**Table of density, bulk modulus and Debye temperature for crystals of space group P3m1**

The table lists density, bulk modulus and Debye temperature for 13 crystals of space group P3m1, calculated with PBEsol in VASP 6.6.1.

```
crystal      density (g/cm³)  bulk modulus (GPa)  elastic Debye temperature (K)
WPN                     10.4                 262                            547
Al3NiPt                  7.5                 151                            450
Zn3HgTe4                 6.4                  47                            192
TiAlAg                   6.2                 113                            321
Cd2HgS3                  5.8                  61                            197
Zn3Te2S                  5.4                  56                            249
Mg4ZnHgAs4               5.3                  60                            270
GaB2As2P                 4.8                 108                            484
GaAlN2                   4.7                 196                            728
Mg3Zn2CdTe6              4.7                  41                            184
TiAl3Cu                  3.9                 101                            465
TiAlN2                   3.8                 202                            717
Al4SbAs2P                3.6                  69                            364
```

Where the bulk modulus is higher, the Debye temperature is mostly higher as well. Against the trend, WPN, although its bulk modulus (262 GPa) is higher than that of GaAlN2 (196 GPa), has a Debye temperature of 547 K, which is lower than the 728 K of GaAlN2. Of all entries, GaAlN2 has the highest Debye temperature, 728 K, and Mg3Zn2CdTe6 the lowest Debye temperature, 184 K.